### Results for films with (11-20) faces: surface energy and mean nearest-neighbour distance

This table gives the surface energy and mean nearest-neighbour distance of 12 films with (11-20) faces. The values are results of calculations with PET-OMAD-S in UPET.

```
crystal            crystal structure   film  surface energy (J/m²)  mean nearest-neighbour distance (Å)
NaBiS2(11-20)                   R-3m  4.1 Å                   0.32                                2.571
ZnS(11-20)                  wurtzite  3.8 Å                   0.40                                2.241
Mg2Hg2SeS3(11-20)                R3m  6.3 Å                   0.41                                2.434
GaIn2Sb3(11-20)                 P3m1  6.8 Å                   0.44                                2.730
SrZnCdAs2(11-20)                P3m1  6.5 Å                   0.63                                2.627
Ga3In2As4P(11-20)                R3m  6.1 Å                   0.63                                2.450
SiPbC2(11-20)                    R3m  5.1 Å                   1.05                                1.857
WN(11-20)                    WC type  7.1 Å                   1.93                                2.115
Nb4PC2S(11-20)                 P-6m2  5.0 Å                   2.28                                2.223
ZrTaN2(11-20)                  P-6m2  4.6 Å                   2.53                                2.045
RuRe(11-20)                     R-3m  9.5 Å                   3.25                                2.568
IrRu(11-20)                  WC type  9.6 Å                   3.54                                2.592
```

Here the surface energy does not follow the mean nearest-neighbour distance in any clear way. At the top of the range lies IrRu(11-20), with a surface energy of 3.54 J/m². At the bottom lies NaBiS2(11-20), with 0.32 J/m².